GPAW calculations with PBE give the volume per atom and minimum optical phonon frequency listed here for 12 crystals that contain gallium.

| crystal | structure | volume per atom (Å³) | min. optical phonon at Γ (cm⁻¹) |
|---|---|---|---|
| NaLaGa8 | C2/m | 21.14 | 34 |
| AlGa2Sb2As | P3m1 | 27.98 | 43 |
| AlGaBiAs | R3m | 28.48 | 43 |
| GaTlAsP | Pmm2 | 26.07 | 50 |
| AlGa2SbAs2 | I-4m2 | 25.73 | 58 |
| Li4Mg2GaAu | R3m | 17.24 | 62 |
| AlGa4As5 | Cm | 23.89 | 68 |
| AlGaSbP | R3m | 25.21 | 70 |
| Ga2S3 | R-3c | 18.84 | 75 |
| Ti2AlGa | Cmmm | 16.02 | 124 |
| GaCu3 | Cu3Au type | 12.80 | 142 |
| Ti2AlGa | P4/mmm | 16.02 | 151 |

The volume per atom and the minimum optical phonon frequency tend to move in opposite directions: a larger volume per atom mostly comes with a lower minimum optical phonon frequency. GaTlAsP does not fit this trend. Its volume per atom is larger than that of NaLaGa8 (26.07 Å³ against 21.14 Å³), yet its minimum optical phonon frequency is higher (50 cm⁻¹ against 34 cm⁻¹). AlGaSbP is also an exception. Its volume per atom is larger than that of Li4Mg2GaAu (25.21 Å³ against 17.24 Å³), yet its minimum optical phonon frequency is higher (70 cm⁻¹ against 62 cm⁻¹). Mean minimum optical phonon frequency: 52 cm⁻¹ for the 5 crystals that contain arsenic, 94 cm⁻¹ for the rest. Minimum optical phonon frequency ranges from 34 cm⁻¹ for NaLaGa8 to 151 cm⁻¹ for Ti2AlGa (P4/mmm).